Extinction coefficient at 589 nm, refractive index at 589 nm and median optical transition energy in crystals of three elements from calculations

This table lists the extinction coefficient at 589 nm, refractive index at 589 nm and median optical transition energy of 8 crystals of three elements. The values were calculated with r2SCAN (shifted to the r2SCANh gap) in VASP.

| crystal | structure | extinction coefficient at 589 nm | refractive index at 589 nm | median optical transition energy (eV) |
|---|---|---|---|---|
| YCuS2 | P-4m2 | 0.0 | 2.69 | 6.2 |
| CuInS2 | P-4m2 | 0.3 | 2.81 | 5.6 |
| ScCuS2 | P-4m2 | 0.0 | 2.89 | 5.5 |
| CuBSe2 | I-42d | 0.0 | 3.08 | 5.8 |
| Mg2AsP7 | P1 | 0.1 | 3.40 | 5.3 |
| MgAs2P2 | P2_1/c | 0.2 | 3.60 | 4.9 |
| MgAs3P | Pc | 0.3 | 3.78 | 4.6 |
| MgPbP2 | I-42d | 0.9 | 4.34 | 3.9 |

The table spans values of the refractive index at 589 nm from 2.69 to 4.34. The top value is found for MgPbP2. The bottom value is found for YCuS2. When the refractive index at 589 nm is higher, the median optical transition energy is usually lower. Comparing CuBSe2 and CuInS2 shows an exception. The refractive index at 589 nm is higher for CuBSe2 (3.08) than for CuInS2 (2.81). The median optical transition energy, however, is higher for CuBSe2 (5.8 eV) than for CuInS2 (5.6 eV). The mean refractive index at 589 nm differs between two groups. It is 3.78 for the 4 crystals that contain phosphorus. It is 2.87 for the others.